Using LDA in GPAW 26.7.0, we computed the effective electron mass and minimum direct gap of 14 crystals that contain indium. The table summarizes what came out. The structures used here were first relaxed with PBEsol. The tabulated values were then calculated on those fixed structures. The mean atomic mass in the table is not a calculated result. It follows directly from the formula.

| crystal | mean atomic mass (u) | electron mass (mₑ) | minimum direct gap (eV) |
|---|---|---|---|
| Al3InO6 (Cm) | 29.18 | 0.33 | 1.717 |
| Ga5In3N8 (Pm) | 50.32 | 0.11 | 0.860 |
| Sc3InO6 (Cm) | 34.57 | 0.67 | 3.644 |
| Ga4InP5 (I-4) | 54.86 | 0.09 | 1.436 |
| Ga3InP4 (Cm) | 55.99 | 0.10 | 1.069 |
| ScInN2 (P3m1) | 46.95 | 0.20 | 1.198 |
| YScInN3 (P3m1) | 48.45 | 0.47 | 1.960 |
| InAlN2 (Pmc2_1) | 42.45 | 0.18 | 1.381 |
| AlGaInN3 (P3m1) | 42.26 | 0.16 | 0.792 |
| Ga4InN5 (I-4) | 46.37 | 0.13 | 1.328 |
| AlInS3 (P6_3/mmc) | 47.60 | 0.14 | 1.044 |
| RbInTe2 (I4/mcm) | 113.87 | 0.27 | 1.222 |
| ScAl2InO6 (P-3m1) | 30.97 | 0.44 | 3.096 |
| YInO3 (R3c) | 50.34 | 0.38 | 2.711 |

Sorting by effective electron mass and by minimum direct gap gives broadly similar orders, since crystals with a larger effective electron mass tend to have a larger minimum direct gap. AlGaInN3 and Ga4InP5 go against this tendency. The effective electron mass of AlGaInN3 (0.16 mₑ) is larger than that of Ga4InP5 (0.09 mₑ), yet its minimum direct gap (0.792 eV) is smaller than the minimum direct gap of Ga4InP5 (1.436 eV).